# Table: change in volume per atom and distance to the site's neighbours for silver-doped crystals

We calculate change in volume per atom and distance to the site's neighbours for 9 silver-doped crystals with PET-OMat-S+D3(BJ), using UPET, and list them below.

| crystal | crystal structure | defect | change in volume (%) | mean distance to neighbours (Å) |
|---|---|---|---|---|
| MgSe | rock salt | Ag-doped, cell of 54 atoms | 0.4 | 2.7907 |
| SnO2 | P4_2/mnm | Ag-doped, cell of 24 atoms | 0.2 | 2.0978 |
| CdHg4Te5 | I-4m2 | Ag-doped, cell of 30 atoms | -1.0 | 2.7485 |
| LiCdPO4 | C2 | Ag-doped, +1.6% biaxial strain in the (110) plane, cell of 35 atoms | 0.3 | 2.3031 |
| Mg3Zn5O8 | Cm | Ag-doped, cell of 32 atoms | 1.8 | 2.2371 |
| SiO2 | P3_221 | Ag-doped, cell of 27 atoms | 6.3 | 1.9989 |
| SiGeO4 | C222_1 | Ag-doped, cell of 24 atoms | 8.2 | 1.9817 |
| Zn2SeS | P-4m2 | Ag-doped, cell of 32 atoms | 1.1 | 2.4834 |
| CsCuO | Cmcm | Ag-doped, cell of 36 atoms | 1.3 | 2.0728 |

Sorting by change in volume per atom roughly reverses the order by distance to the site's neighbours: the larger the change in volume per atom, the smaller the distance to the site's neighbours, on the whole. Exceptions exist, among them Ag-doped Zn2SeS and Ag-doped SnO2. The change in volume per atom of Ag-doped Zn2SeS is larger (1.1 % versus 0.2 %), while its distance to the site's neighbours is larger (2.4834 Å versus 2.0978 Å). Of all entries, Ag-doped MgSe has the largest distance to the site's neighbours, 2.7907 Å, and Ag-doped SiGeO4 the smallest, 1.9817 Å. Averaged over the 6 crystals that contain oxygen, the distance to the site's neighbours is 2.1152 Å. The others average 2.6742 Å.